### Notes on shear modulus and elastic constant C12 of crystals of four elements

For 11 crystals of four elements I calculated the shear modulus and elastic constant C12 with MACE-MPA-0, using MACE. The results are in the table.

| crystal | structure | shear modulus (GPa) | C12 (GPa) |
|---|---|---|---|
| Li2NbOsS6 | R-3 | 25 | 33.0 |
| NaAuBrCl | R3m | 4 | 39.8 |
| Y6ZnInC2 | P4/mmm | 51 | 40.9 |
| AlGa5BiAs5 | P3m1 | 25 | 44.5 |
| Mg2ZnHgO4 | P4mm | 39 | 49.1 |
| Li2ZrWO6 | R3 | 73 | 54.6 |
| CaTi2SnO6 | Fm-3m | 95 | 119.4 |
| Zn2Co6BN | P4/mmm | 85 | 120.7 |
| ZrHfNb2N4 | P3m1 | 175 | 177.1 |
| ZrHfWN3 | P3m1 | 99 | 208.1 |
| TiTaNbN3 | I4mm | 99 | 289.9 |

On the whole, the shear modulus is higher where the elastic constant C12 is higher. One pair that does not fit is TiTaNbN3 (elastic constant C12 289.9 GPa, shear modulus 99 GPa) and ZrHfNb2N4 (elastic constant C12 177.1 GPa, shear modulus 175 GPa). The elastic constant C12 of TiTaNbN3 is higher, and still its shear modulus is lower. Of all entries, TiTaNbN3 comes out with the highest elastic constant C12 (289.9 GPa). The lowest elastic constant C12 is that of Li2NbOsS6, at 33.0 GPa. I split the table: the 4 crystals that contain nitrogen average 198.9 GPa in elastic constant C12, the remaining ones 54.5 GPa.